The table lists the volume per atom and net spin moment per atom outside the frozen 4f shells of 6 crystals that contain phosphorus, calculated with PBE+U in VASP. The mean atomic mass is not a result of the calculations but follows directly from the chemical formula.

\begin{tabular}{lrrr}
\hline
crystal & volume per atom (Å³) & net moment per atom, without frozen 4f (μB) & mean atomic mass (u) \\
\hline
Gd2Er3Sn2P (Amm2) & 26.6 & 0.000 & 135.6 \\
NdGdNi12P7 (P-6) & 12.6 & 0.338 & 58.2 \\
NdEuNi12P7 (P-6) & 12.7 & 0.339 & 58.0 \\
NdGdFe12P7 (P-6) & 12.3 & 0.373 & 56.6 \\
PrGdNi7P4 (Pmn2\_1) & 13.8 & 0.547 & 64.1 \\
GdTbP2O8 (I-4m2) & 12.6 & 0.583 & 42.2 \\
\hline
\end{tabular}

Volume per atom and mean atomic mass are positively correlated in this set: crystals whose volume per atom is larger mostly have a higher mean atomic mass. One exception concerns NdEuNi12P7 and NdGdNi12P7. The volume per atom is larger for NdEuNi12P7 (12.7 Å³) than for NdGdNi12P7 (12.6 Å³), whereas the mean atomic mass is lower for NdEuNi12P7 (58.0 u) than for NdGdNi12P7 (58.2 u). The volume per atom ranges from 12.3 Å³ for NdGdFe12P7 to 26.6 Å³ for Gd2Er3Sn2P.